Each row of the table is one of 12 point defects in crystals that contain calcium. The columns hold density of states near the Fermi level and maximum atomic spin moment, and these were computed in VASP with PBEsol.

```
crystal    crystal structure                             defect  DOS within 0.4 eV of the Fermi level (states/eV per atom)  max. spin moment of an atom (μB)
CaIrO3                  Cmcm         Ta-doped, cell of 30 atoms                                                       0.38                              0.48
CaRuPb2O6                R-3         Bi-doped, cell of 30 atoms                                                       0.39                              1.25
CaZnNiP2               I-4m2         Fe-doped, cell of 25 atoms                                                       0.43                              1.15
CaRhO3                  Cmcm                            8.33% N                                                       0.47                              0.35
CaMg14Mn                Amm2   C interstitial, cell of 33 atoms                                                       0.50                              3.72
CaNi4O8                 R-3m         Ag-doped, cell of 26 atoms                                                       0.55                              1.09
Ca3VAs2C               P-6m2         Sb-doped, cell of 28 atoms                                                       0.55                              1.55
CaNi2            cubic Laves                             25% Mn                                                       0.65                              3.28
CaFe2As2              I4/mmm  As interstitial, cell of 26 atoms                                                       0.66                              0.17
CaMnSi                P4/nmm                           12.5% Al                                                       0.79                              2.10
CaYMg4                 F-43m         Mn-doped, cell of 24 atoms                                                       0.86                              3.71
CaHfNi10              P6/mmm                           3.33% Cd                                                       1.07                              0.28
```

The maximum atomic spin moment does not follow the density of states near the Fermi level in any obvious way. Neither one rises or falls with the other across the table. The 4 crystals that contain oxygen have a mean maximum atomic spin moment of 0.79 μB. For the rest, the mean is 2.00 μB. CaNi2 with 25% Mn and the As interstitial in CaFe2As2 have nearly the same density of states near the Fermi level, 0.65 states/eV per atom and 0.66 states/eV per atom. Their values of maximum atomic spin moment, however, differ clearly: 3.28 μB against 0.17 μB. The largest maximum atomic spin moment in this set belongs to the C interstitial in CaMg14Mn, and the smallest maximum atomic spin moment belongs to the As interstitial in CaFe2As2. Their values are 3.72 μB and 0.17 μB.